This section turns to 13 crystals of space group P4/mmm that contain oxygen, whose volume per atom and density were computed with PBEsol as implemented in VASP and are listed in the table that follows. Whereas the other quantities were calculated, the mean atomic mass is obtained directly from the formula of each crystal.

| crystal | volume per atom (Å³) | mean atomic mass (u) | density (g/cm³) |
|---|---|---|---|
| HfMoO4 | 10.20 | 56.4 | 9.2 |
| CaZnO2 | 11.74 | 34.4 | 4.9 |
| TiSn3O6 | 12.64 | 50.0 | 6.6 |
| Zn2SO | 12.93 | 44.7 | 5.7 |
| Ba3Ti2TaO9 | 12.94 | 55.5 | 7.1 |
| KZr2AlO6 | 13.38 | 34.5 | 4.3 |
| Sr2TiPbO6 | 13.48 | 52.6 | 6.5 |
| Sr2HfSnO6 | 13.58 | 56.8 | 7.0 |
| Ba3Hf2SnO9 | 14.18 | 68.8 | 8.1 |
| Ba2YTaO6 | 14.96 | 64.1 | 7.1 |
| Ba2CeSnO6 | 15.67 | 62.9 | 6.7 |
| BaNbPO2 | 16.91 | 58.6 | 5.8 |
| Ca6GeSnO2 | 21.13 | 46.4 | 3.6 |

Within this set, HfMoO4 has the highest density, at 9.2 g/cm³, whereas Ca6GeSnO2 has the lowest density, at 3.6 g/cm³. There is a general tendency for the density to increase along with the mean atomic mass: a higher mean atomic mass usually goes together with a higher density.

An exception can be seen in Ba2CeSnO6 compared with HfMoO4, since Ba2CeSnO6 has a higher mean atomic mass (62.9 u as opposed to 56.4 u) but a lower density (6.7 g/cm³ as opposed to 9.2 g/cm³). Since density is the mean atomic mass divided by the volume per atom, the larger room taken by each atom in Ba2CeSnO6, 15.67 Å³ against 10.20 Å³ for HfMoO4, makes it the less dense of the two despite its heavier atoms.